The following table gives the calculated distance to the site's neighbours and change in volume per atom for each of 14 point defects in crystals that contain hafnium. All values were obtained with MACE-MPA-0 in MACE 0.3.16.

| crystal | crystal structure | defect | mean distance to neighbours (Å) | change in volume (%) |
|---|---|---|---|---|
| Hf2Al3Pd | R-3m | Au-doped, cell of 24 atoms | 2.63 | 0.448 |
| Ba2HfTiO6 | Fm-3m | K-doped, cell of 40 atoms | 2.93 | -0.596 |
| HfTiSi2Ge2 | F222 | Mn-doped, cell of 36 atoms | 2.78 | -0.306 |
| HfOs2 | P6_3/mmc | Ti-doped, cell of 36 atoms | 3.07 | -0.469 |
| Hf3Ge3N8 | R3 | 6.25% C | 2.06 | 1.076 |
| ZrHfN | Pmn2_1 | C-doped, cell of 24 atoms | 2.29 | 0.571 |
| HfTi3Si4 | Pm | 12.5% Ge | 2.64 | 0.956 |
| Hf2CO | R-3m | 25% N | 2.22 | -0.963 |
| HfTi3O8 | Cm | N-doped, cell of 36 atoms | 1.97 | -0.060 |
| Hf2CN | P4/mmm | Cl-doped, cell of 32 atoms | 2.47 | 2.662 |
| HfSnS4 | Imma | P-doped, cell of 24 atoms | 2.58 | 0.339 |
| HfNb3C4 | R-3m | Ti-doped, cell of 32 atoms | 2.24 | -1.054 |
| Zr3Hf3N4O6 | Cm | 11.1% V | 2.12 | -0.982 |
| ZrHfTiN3 | P3m1 | 8.33% S | 2.45 | 3.640 |

No consistent connection between the distance to the site's neighbours and the change in volume per atom can be discerned in these data.